## Numerical experiment: net spin moments per atom of crystals of space group P6/mmm

The following table gives the net spin moments per atom of 8 crystals of space group P6/mmm. The values are results of PBE calculations carried out in FLEUR. No relaxation was performed at this stage. The structures had already been relaxed with PBEsol. Unlike the other quantities, the mean atomic mass requires no calculation beyond the formula.

| crystal | mean atomic mass (u) | net moment per atom (μB) |
|---|---|---|
| EuAg5 | 115.22 | 1.2 |
| EuAg2Au3 | 159.77 | 1.2 |
| EuAl3Ru2 | 72.51 | 1.2 |
| HfMn6Sn6 | 93.88 | 1.0 |
| LuMn6Sn6 | 93.60 | 1.0 |
| SmNi2Si3 | 58.67 | 0.9 |
| FeNiSn2 | 87.99 | 0.4 |
| PrNi2Si3 | 57.09 | 0.0 |

Sorting the table by net spin moment per atom shows the mean atomic mass increasing for the most part. EuAl3Ru2 and HfMn6Sn6 do not fit the pattern. With 1.2 μB, EuAl3Ru2 has a larger net spin moment per atom than HfMn6Sn6 with 1.0 μB, yet the mean atomic mass of EuAl3Ru2 (72.51 u) is lower than that of HfMn6Sn6 (93.88 u). Averaged over the 3 crystals that contain nickel, the net spin moment per atom is 0.4 μB, against 1.1 μB for the others.